## Exercise: comparing lattice parameter a and Fermi velocity across crystals of the CsCl type

For this exercise, 10 crystals of the CsCl type were calculated with rVV10 in VASP 6.6.1, and the table gives their lattice parameter a and Fermi velocity.

```
crystal	a (Å)	mean Fermi velocity (×10⁵ m/s)
NbW	3.26	7.3
NbV	3.18	4.0
PtSi	3.11	8.5
ScCu	3.26	4.7
MgSc	3.58	3.1
TaNb	3.34	5.4
NbRu	3.20	3.1
AlCo	2.86	2.8
YZn	3.58	2.9
TiNb	3.28	3.6
```

An almost equal lattice parameter a does not guarantee a similar Fermi velocity. NbW and TiNb have lattice parameters a of 3.26 Å and 3.28 Å, yet Fermi velocities of 7.3 ×10⁵ m/s and 3.6 ×10⁵ m/s. Comparing the lattice parameter a and the Fermi velocity column, we find no clear trend between them.